**Crystals that contain tungsten compared by formation energy, density and volume per atom**

The values in the following table, the formation energy, density and volume per atom of 15 crystals that contain tungsten, were obtained from LDA calculations in VASP 6.6.1.

```
crystal    structure  formation energy (eV/atom)  density (g/cm³)  volume per atom (Å³)
PdWSi          P-62m                       −0.25             12.7                13.928
WMoN2       P6_3/mmc                       −0.71             13.1                 9.787
V4WMoO16          C2                       −2.47              4.5                12.348
AlCo6W        P4/mmm                       −0.24             11.0                10.646
ZrTiW2Si4       Pmm2                       −0.32              8.5                15.170
W2N             R-3m                       −0.38             17.9                11.809
Ta3W5           Pmmm                       −0.09             18.9                16.053
TaW14Mo        I-42m                        0.07             18.8                15.723
CoW             R-3m                        0.25             15.7                12.813
WMo3N4          P3m1                       −0.79             11.2                 9.746
CaWO4         I4_1/a                       −2.99              6.5                12.252
Hf2TiWO8        Cmmm                       −3.30              8.7                11.411
RhIrWMo         Pmmm                       −0.27             16.7                14.325
TiW2       CdI2 type                       −0.10             15.1                15.243
CoW             Pmma                       −0.03             16.2                12.409
```

The highest formation energy belongs to CoW (R-3m) (0.25 eV/atom) and the lowest to Hf2TiWO8 (−3.30 eV/atom). Crystals with a higher formation energy tend to have a higher density as well. AlCo6W and W2N provide a counterexample. The formation energy of AlCo6W is higher (−0.24 eV/atom against −0.38 eV/atom), but the density of AlCo6W is lower (11.0 g/cm³ against 17.9 g/cm³). A mean formation energy of −2.92 eV/atom belongs to the 3 crystals that contain oxygen, and one of −0.24 eV/atom to all the others. Because LDA tends to give slightly smaller volumes than measured, the densities it yields are usually slightly too high.